We calculate the mean nearest-neighbour distance and density of 14 crystals of two elements with vdW-DF3-opt2, using Quantum ESPRESSO, and collect the results in the table below.

```
crystal,mean nearest-neighbour distance (Å),density (g/cm³)
CdTe (rock salt),3.03,7.2
MgTe (wurtzite),2.80,3.7
Ta3Mo2 (R-3m),2.75,14.6
CdSe (zinc blende),2.66,5.5
AlPd (CsCl type),2.65,7.7
CuPd (CsCl type),2.58,10.6
Nb2Se5 (C2/m),2.42,4.1
Ta3C2 (P-3m1),2.18,14.8
Si5C (I-4m2),2.17,2.5
In2O3 (R-3c),2.14,7.1
AlN (rock salt),2.03,4.1
NbO2 (I4_1/amd),2.01,5.9
TaB2 (I4_1/amd),1.99,12.3
Cu2O (Pn-3m),1.84,6.2
```

The highest density belongs to Ta3C2, with 14.8 g/cm³. At the other end, the density of Si5C is lowest, with 2.5 g/cm³. The mean nearest-neighbour distance and the density show no clear relation in this table.